## Crystals of four elements: volume per atom, formation energy and density

What follows are the calculated volume per atom, formation energy and density of 15 crystals of four elements. The method was LDA, and the program was CP2K. The mean atomic mass is not a computed result. It follows directly from each formula.

| crystal | structure | volume per atom (Å³) | formation energy (eV/atom) | mean atomic mass (u) | density (g/cm³) |
|---|---|---|---|---|---|
| La2ZnSnO6 | R-3 | 12.58 | -2.7402 | 55.8 | 7.4 |
| ScFeSb2O6 | R3m | 13.28 | -1.9465 | 44.0 | 5.5 |
| Al5GaPN5 | P3m1 | 11.49 | -1.3392 | 25.5 | 3.7 |
| YGaCu2S4 | I-4 | 19.73 | -1.0189 | 51.7 | 4.4 |
| Al6As3P2N | P31m | 18.94 | -0.6400 | 38.6 | 3.4 |
| Al5AsP3N | R3m | 18.33 | -0.6079 | 31.7 | 2.9 |
| SnPb3Te3S | P4/mmm | 29.85 | -0.3587 | 144.4 | 8.0 |
| AlGaIn2P4 | P-42m | 22.24 | -0.3576 | 56.3 | 4.2 |
| GaInGe2Se5 | P3m1 | 21.98 | -0.3521 | 80.5 | 6.1 |
| Al2GaSbAs2 | P3m1 | 24.26 | -0.3061 | 65.9 | 4.5 |
| AlGa5In2As8 | Cm | 23.51 | -0.3041 | 75.3 | 5.3 |
| Zn2Hg2Te3Se | Pm | 29.07 | -0.2968 | 124.2 | 7.1 |
| BiSbTe2Se | P2_1/m | 30.41 | -0.2189 | 133.0 | 7.3 |
| In4SbAsP2 | Cm | 27.61 | -0.1651 | 89.7 | 5.4 |
| VGeBC | R3m | 11.44 | 0.1564 | 36.6 | 5.3 |

At the top of the volume per atom scale sits BiSbTe2Se, with 30.41 Å³. At the bottom sits VGeBC, with 11.44 Å³. Crystals with a larger volume per atom tend to have a higher mean atomic mass as well. Al6As3P2N and La2ZnSnO6 break the pattern. The volume per atom of Al6As3P2N, 18.94 Å³, is larger than the 12.58 Å³ of La2ZnSnO6. Even so, its mean atomic mass is lower: 38.6 u against 55.8 u. Split the table in two. The 3 crystals that contain tellurium average 29.78 Å³ in volume per atom, and the remaining ones average 18.78 Å³.